## Ionisation energy, minimum direct gap and electron affinity of films that contain bromine

Each row is one of 13 films that contain bromine, with its calculated ionisation energy, minimum direct gap and electron affinity. The method was PBE, and the program was CP2K. All crystal structures had been relaxed with PBEsol before these calculations.

```
crystal            crystal structure                               film  ionisation energy (eV)  minimum direct gap (eV)  electron affinity (eV)
GaAgBrN(11-20)                   R3m                             10.0 Å                   6.218                     0.73                     5.5
Cs2TiBr2Cl4(110)                Imm2                              6.0 Å                   6.323                     1.93                     4.4
Si4Br(111)                         –  13 Å, H-capped, Br at the surface                   5.272                     1.54                     4.4
SrCaPBr(110)                  P4/mmm                             12.3 Å                   3.342                     0.76                     2.6
Cs3RbI2Br2(10-10)               R-3m                              4.5 Å                   2.926                     0.46                     2.5
CsK3Tl2Br6(11-20)                  –             7 Å, Tl at the surface                   5.681                     3.37                     2.3
CsK3Na2Br6(11-20)                  –             7 Å, Na at the surface                   5.986                     3.75                     2.2
Na4TlBrCl4(11-20)               R-3m                              4.1 Å                   6.318                     4.18                     2.1
Li4BrCl3(010)                   C2/m                              7.3 Å                   6.731                     4.87                     1.9
CsRb2K3Br6(11-20)                  –             7 Å, Rb at the surface                   5.579                     3.82                     1.8
SrBrF(100)                    P4/nmm                              6.3 Å                   5.557                     3.87                     1.7
Cs2NaBr3(11-20)                P-3m1                              9.5 Å                   5.503                     3.85                     1.7
CsKBr2(11-20)                      –             7 Å, Cs at the surface                   5.374                     3.81                     1.6
```

At the top for electron affinity stands GaAgBrN(11-20), with 5.5 eV. At the bottom stands CsKBr2(11-20), with 1.6 eV. Where the minimum direct gap is larger, the electron affinity is mostly smaller. Na4TlBrCl4(11-20) and CsKBr2(11-20) go against this. Na4TlBrCl4(11-20) has the larger minimum direct gap (4.18 eV against 3.81 eV) but the larger electron affinity (2.1 eV against 1.6 eV).